Results for mean nearest-neighbour distance, density of states near the Fermi level, surface energy and maximum atomic spin moment of films with (100) faces that contain nickel

For 11 films with (100) faces that contain nickel, the mean nearest-neighbour distance, density of states near the Fermi level, surface energy and maximum atomic spin moment were calculated with PBE in Quantum ESPRESSO, and the results are collected in the following table.

```
crystal,crystal structure,film,mean nearest-neighbour distance (Å),DOS within 0.2 eV of the Fermi level (states/eV per atom),surface energy (J/m²),max. spin moment of an atom (μB)
MnGaNi2(100),I4/mmm,5.7 Å,2.48,0.7,1.7,3.78
BaCoNiAs2(100),I-4m2,8.1 Å,2.51,0.7,0.7,0.36
Fe5Ni(100),Cmmm,8.1 Å,2.44,0.9,2.2,2.84
MnFeNiPd(100),Ama2,4.3 Å,2.43,1.0,1.5,3.85
Fe2CoNi(100),I-4m2,3.5 Å,2.36,1.0,2.2,2.94
FeCoNi(100),I4mm,6.2 Å,2.41,1.0,2.3,2.89
Fe3Ni2(100),C2/m,11.6 Å,2.39,1.0,2.1,2.70
Co2NiIr(100),P2_1/m,15.4 Å,2.46,1.3,2.5,2.03
Co3NiCu2(100),C2/m,6.2 Å,2.47,1.3,1.8,1.82
Ni2Au(100),C2/m,13.1 Å,2.54,1.6,0.9,0.75
NiPd(100),C2/m,17.4 Å,2.54,1.6,1.5,0.93
```

In general, a larger maximum atomic spin moment is accompanied by a smaller mean nearest-neighbour distance, although the relation is not strict. The tendency does not hold for MnGaNi2(100) and Fe3Ni2(100). Here MnGaNi2(100) has the larger maximum atomic spin moment (3.78 μB, against 2.70 μB for Fe3Ni2(100)), but its mean nearest-neighbour distance, 2.48 Å, is larger than the 2.39 Å found for Fe3Ni2(100). The maximum atomic spin moment ranges from 0.36 μB for BaCoNiAs2(100) to 3.85 μB for MnFeNiPd(100). The mean maximum atomic spin moment is 3.04 μB among the 5 crystals that contain iron and 1.61 μB among the remaining ones.